The table below lists the density of states near the Fermi level and density of 12 crystals that contain molybdenum, as I calculated them with OFR2 in VASP. The mean atomic mass is listed for reference and follows from the formula alone.

```
crystal    structure  DOS within 0.2 eV of the Fermi level (states/eV per atom)  mean atomic mass (u)  density (g/cm³)
HfTi2MoN4       Pmm2                                                      0.486                 53.28            8.809
Al4CuMo       I4/mmm                                                      0.157                 44.57            4.267
WMoSi2Ge2       Amm2                                                      0.118                 80.20            9.422
PtMo            Pmma                                                      0.710                145.52           16.145
Hf2TiMoN2       Amm2                                                      0.512                 88.14           10.803
Mo2N           P-31m                                                      0.648                 68.64            9.404
Mo2Si          P-62m                                                      0.592                 73.33            8.448
Mo3Si          Pm-3n                                                      0.490                 78.98            9.074
V2FeMo       Heusler                                                      0.455                 63.42            8.277
Cr2Mo2C3        C2/m                                                      0.682                 47.42            7.500
Nb7Mo         I4/mmm                                                      1.296                 93.29            8.939
MoN          WC type                                                      0.549                 54.98            9.095
```

The density of PtMo, 16.145 g/cm³, is the highest in the table, and that of Al4CuMo, 4.267 g/cm³, is the lowest. Where the density is higher, the mean atomic mass tends to be higher too. The tendency does not hold for Mo2N and Nb7Mo. The density of Mo2N is higher (9.404 g/cm³ against 8.939 g/cm³), but its mean atomic mass (68.64 u) is lower than that of Nb7Mo (93.29 u). Because the atoms of Nb7Mo occupy 17.329 Å³ each and those of Mo2N occupy 12.119 Å³, Nb7Mo ends up less dense, even with the larger mean atomic mass.